Calculated formation energy and minimum direct gap of crystals that contain silicon

We compute the formation energy and minimum direct gap of 11 crystals that contain silicon with PBEsol, using Quantum ESPRESSO 7.5, and collect the results in the table below. The mean atomic mass does not come from the calculations but follows directly from the formula.

```
crystal             formation energy (eV/atom)  mean atomic mass (u)  minimum direct gap (eV)
SiCO4 (C222_1)                          -1.894                 17.35                      6.5
SiO2 (I4/mmm)                           -2.864                 20.03                      5.4
HfSi3O8 (C222)                          -2.820                 32.56                      4.8
HfSiO4 (P4/nbm)                         -3.194                 45.10                      4.2
SiGeO4 (Pmmm)                           -2.241                 27.45                      3.0
SiC2N4 (I-42d)                           0.089                 15.45                      2.7
Na2CdSiO4 (C222_1)                      -2.055                 31.31                      2.5
Si11Ge3 (R3m)                            0.011                 37.63                      1.0
CdCu2SiSe4 (I-4)                        -0.342                 72.93                      0.4
Si9Ge5 (Imm2)                            0.010                 43.99                      0.2
Si4Ge5Sn (Imm2)                          0.062                 59.42                      0.2
```

Averaged over the 6 crystals that contain oxygen, the minimum direct gap is 4.4 eV. The other crystals give a mean of 0.9 eV. A higher formation energy mostly goes with a smaller minimum direct gap in this set. Compared with HfSiO4, SiCO4 has a higher formation energy (-1.894 eV/atom against -3.194 eV/atom), yet a larger minimum direct gap (6.5 eV against 4.2 eV), contrary to the trend.